### Point defects in crystals that contain arsenic: maximum gap near the Fermi level and outward shift of the neighbours

For 7 point defects in crystals that contain arsenic we ran r2SCAN calculations in VASP. The table shows the resulting maximum gap near the Fermi level and outward shift of the neighbours.

```
crystal      crystal structure                                             defect  max. gap near the Fermi level (eV)  mean outward shift of neighbours (Å)
AlGa4As5                    Cm  As-on-Ga antisite (site 4 of 4), cell of 30 atoms                                 0.6                                  0.14
Al2GaAs3                  P3m1         Al vacancy (site 1 of 2), cell of 23 atoms                                 1.2                                 -0.08
Ga2In4As3P3                 Cm         In vacancy (site 1 of 4), cell of 23 atoms                                 0.5                                 -0.13
Al5InAs5P                   Cm         As vacancy (site 5 of 5), cell of 35 atoms                                 0.5                                 -0.18
ScAsO4                I4_1/amd                        O vacancy, cell of 35 atoms                                 3.6                                 -0.25
Al2In3AsP4                  Cm          P vacancy (site 2 of 4), cell of 29 atoms                                 0.5                                 -0.25
Al3Sb2As                  Imm2                       Sb vacancy, cell of 29 atoms                                 0.7                                 -0.26
```

- The As-on-Ga antisite in AlGa4As5 comes out on top in outward shift of the neighbours, at 0.14 Å, while the Sb vacancy in Al3Sb2As sits at the bottom with -0.26 Å.
- Sorting by maximum gap near the Fermi level does not bring any clear order into outward shift of the neighbours for this set.
- Taking only the 3 crystals that contain gallium, the mean outward shift of the neighbours comes to -0.02 Å. The rest of the table gives -0.23 Å.